### Memo on defect formation energy, outward shift of the neighbours and maximum shift of a host atom of point defects in crystals that contain molybdenum

The defect formation energy, outward shift of the neighbours and maximum shift of a host atom of 12 point defects in crystals that contain molybdenum are tabulated below. I obtained them from calculations with PET-OMAD-S, carried out in UPET.

| crystal | crystal structure | defect | defect formation energy (eV) | mean outward shift of neighbours (Å) | max. shift of a host atom (Å) |
|---|---|---|---|---|---|
| NiMoP | P-62m | P vacancy (3-fold site), cell of 26 atoms | 3.2 | 0.02 | 0.07 |
| RuMo | WC type | Ru vacancy, cell of 35 atoms | 3.1 | -0.01 | 0.05 |
| ZrHfMoN3 | P3m1 | Zr vacancy (site 1 of 2), cell of 47 atoms | 3.0 | 0.04 | 0.07 |
| Ru3Mo | P6_3/mmc | Ru vacancy, cell of 23 atoms | 2.8 | -0.01 | 0.02 |
| ReMoTe2S2 | Imm2 | Te vacancy (next to 1 Mo and 2 Re), cell of 23 atoms | 2.5 | 0.06 | 0.09 |
| ReMo3 | P4/mmm | Mo vacancy (next to 4 Mo and 4 Re), cell of 31 atoms | 2.5 | -0.03 | 0.04 |
| W3MoN4 | P3m1 | Mo vacancy, cell of 31 atoms | 2.2 | 0.00 | 0.27 |
| TaV2MoC4 | C2/m | Mo-on-V antisite, cell of 32 atoms | 1.2 | 0.05 | 0.09 |
| WMoO6 | P4mm | Mo-on-W antisite, cell of 32 atoms | 0.9 | -0.01 | 0.02 |
| MoN | P6_3mc | Mo vacancy (site 2 of 2), cell of 31 atoms | 0.3 | 0.00 | 0.13 |
| HfMoN2 | P-6m2 | Mo vacancy, cell of 31 atoms | 0.0 | 0.16 | 0.31 |
| NbWMoSi6 | I4mm | Mo-on-W antisite, cell of 36 atoms | -0.5 | 0.00 | 0.00 |

- The outward shift of the neighbours ranges from -0.03 Å for the Mo vacancy in ReMo3 to 0.16 Å for the Mo vacancy in HfMoN2.
- Maximum shift of a host atom and outward shift of the neighbours broadly move together. Most crystals with a larger maximum shift of a host atom also have a larger outward shift of the neighbours.
- An example against the trend: the Ru vacancy in RuMo has a larger maximum shift of a host atom than the Mo-on-W antisite in NbWMoSi6, 0.05 Å compared with 0.00 Å, and still a smaller outward shift of the neighbours, -0.01 Å compared with 0.00 Å.

Defect energies are given for neutral defects, with atoms exchanged with the pure elements.